## Calculated band gap, mean nearest-neighbour distance and density of crystals of space group Pm that contain nitrogen

This table contains calculated band gap, mean nearest-neighbour distance and density for 8 crystals of space group Pm that contain nitrogen. Method: PBEsol. Program: SIESTA. The mean atomic mass follows directly from the formula of each crystal and is not a result of the calculations.

| crystal | band gap (eV) | mean nearest-neighbour distance (Å) | density (g/cm³) | mean atomic mass (u) |
|---|---|---|---|---|
| Hf5GeN8 | 1.22 | 2.00 | 8.4 | 76.9 |
| NbWCN | 0.00 | 2.04 | 11.0 | 75.7 |
| In3P2N | 0.00 | 2.34 | 5.3 | 70.1 |
| AlIn3N4 | 0.41 | 2.03 | 6.2 | 53.4 |
| Hf3Si3N8 | 2.16 | 1.82 | 6.5 | 52.3 |
| AlGaAsN | 0.00 | 2.08 | 4.6 | 46.4 |
| Zr3Si3N8 | 1.86 | 1.83 | 4.1 | 33.6 |
| Ti3Si3N8 | 1.68 | 1.79 | 3.4 | 24.3 |

Going down the group, the band gap grows steadily: Ti3Si3N8 1.68 eV, Zr3Si3N8 1.86 eV, Hf3Si3N8 2.16 eV. Where the band gap is larger, the mean nearest-neighbour distance is mostly smaller. An exception is Hf3Si3N8: its band gap is larger than that of Ti3Si3N8 (2.16 eV against 1.68 eV), but its mean nearest-neighbour distance is larger (1.82 Å against 1.79 Å). Splitting the table into the 3 crystals that contain silicon and the rest gives a mean band gap of 1.90 eV for the first group and 0.33 eV for the second.